### Notes on crystals that contain tin: minimum direct gaps

Below you find the minimum direct gaps for 11 crystals that contain tin. The numbers are calculated values. We used PBE in Quantum ESPRESSO 7.5. The mean atomic mass is listed for comparison. It is worked out from the formula alone.

```
crystal       structure  mean atomic mass (u)  minimum direct gap (eV)
GeSnO4           I4_1/a                    43                     0.88
K2SnBr6          P4/mnc                    75                     1.56
HfSnO4           I4_1md                    60                     2.08
Mg4HfSi2SnN8         P1                    35                     2.72
SnSiO4             Pmma                    35                     2.16
HfSnO4           I4_1/a                    60                     2.95
Ba4Sn5PbO15      P4/mmm                    64                     1.05
RbKSn2I6         P4/mmm                   112                     0.44
RbTlSn2I6        P4/mmm                   129                     0.44
BaCu2SnSe4         Ama2                    87                     0.41
Mg2SnO4            Imma                    33                     2.58
```

Crystals with a larger minimum direct gap tend to have a lower mean atomic mass. HfSnO4 (I4_1/a) and SnSiO4 break the pattern. HfSnO4 (I4_1/a) has the larger minimum direct gap, at 2.95 eV against 2.16 eV. Its mean atomic mass, 60 u, is higher than the 35 u of SnSiO4. Among the crystals that contain hafnium, 3 in all, the mean minimum direct gap is 2.58 eV. Among the others it is 1.19 eV.